### Mean nearest-neighbour distance and density for a set of crystals that contain tellurium

For 13 crystals that contain tellurium, the mean nearest-neighbour distance and density were calculated with bond-order using LAMMPS. The results are given below. Unlike the other columns, the mean atomic mass follows directly from the formula.

```
crystal,structure,mean nearest-neighbour distance (Å),mean atomic mass (u),density (g/cm³)
ZnCd5Te6,P31m,2.73,116.09,5.867
Cd3Te2Se,I-4m2,2.72,111.90,5.857
ZnCd2Te3,I-4m2,2.72,112.17,5.871
Cd4Te3Se,Pmm2,2.71,113.93,5.860
ZnCd2Te3,P3m1,2.71,112.17,5.865
Cd5Te3Se2,I-4m2,2.70,110.28,5.855
Cd4Te3Se,P6_3mc,2.69,113.93,5.852
ZnCd2Te3,Cc,2.68,112.17,5.883
ZnCdTe2,Pmn2_1,2.66,108.25,5.878
Cd2TeSe,R3m,2.66,107.85,5.842
Zn3CdTe4,P6_3mc,2.64,102.37,5.870
Zn4CdTe5,I-4m2,2.63,101.19,5.876
ZnTe,P6_3mc,2.61,96.49,5.848
```

In most cases, a higher mean atomic mass goes with a larger mean nearest-neighbour distance. The tendency does not hold for Cd4Te3Se (P6_3mc) and Cd3Te2Se. The mean atomic mass of Cd4Te3Se (P6_3mc) is higher, 113.93 u against 111.90 u, but its mean nearest-neighbour distance, 2.69 Å, is smaller than that of Cd3Te2Se, 2.72 Å. The mean nearest-neighbour distance ranges from 2.61 Å for ZnTe to 2.73 Å for ZnCd5Te6.